This page collects the maximum shift of a host atom and defect formation energy of 8 point defects in crystals that contain oxygen, as calculated with SevenNet-l3i5+D3(BJ) in SevenNet.

| crystal | crystal structure | defect | max. shift of a host atom (Å) | defect formation energy (eV) |
|---|---|---|---|---|
| ZrO2 | P4_2/nmc | Li interstitial, cell of 49 atoms | 0.2 | -0.05 |
| ZrSiO4 | I4_1/a | Zr vacancy, cell of 23 atoms | 0.2 | 16.37 |
| HfO2 | P4_2/nmc | Hf vacancy, +3% biaxial strain in the (001) plane, cell of 23 atoms | 0.4 | 5.73 |
| GeO2 | P3_221 | Ge vacancy, cell of 26 atoms | 0.5 | 11.52 |
| K2TaNbO6 | P4/mmm | K interstitial, cell of 31 atoms | 0.5 | 3.94 |
| AlGaO3 | R3 | Ga vacancy (6-fold site), cell of 39 atoms | 0.6 | 9.07 |
| Mg2ZnCdO4 | P4/mmm | O vacancy (next to 2 Cd and 4 Mg), cell of 31 atoms | 0.7 | 4.20 |
| Li3TaO4 | Pmn2_1 | Ta interstitial, cell of 33 atoms | 1.3 | 6.01 |

Set against each other, the defect formation energy and the maximum shift of a host atom of these crystals show no clear connection.

The defects are neutral, and their energies are for atoms exchanged with the pure elements.